### Table of volume per atom and density of states near the Fermi level for crystals that contain bismuth

I ran r2SCAN calculations in VASP 6.6.1 for 11 crystals that contain bismuth, and the table collects their volume per atom and density of states near the Fermi level.

```
crystal            volume per atom (Å³)  DOS within 0.2 eV of the Fermi level (states/eV per atom)
Ba4BiSb (I4mm)                     44.4                                                        0.5
AuPdBi8 (C222)                     29.3                                                        0.6
Al4Bi2SbP (P3m1)                   28.5                                                        0.0
Au3BiTe4 (C2/m)                    27.7                                                        0.3
NaZnBi (P4/nmm)                    25.7                                                        0.1
CaHgBiF (P4/nmm)                   23.2                                                        0.1
RhBi (NiAs type)                   21.1                                                        0.6
Cu3BiSe4 (C2/m)                    20.5                                                        0.4
CoBi (NiAs type)                   18.5                                                        0.8
KRu2BiO6 (P4/mmm)                  12.1                                                        0.4
CuBiH4 (R-3m)                      10.3                                                        0.2
```

Density of states near the Fermi level does not follow volume per atom in any obvious way in these data.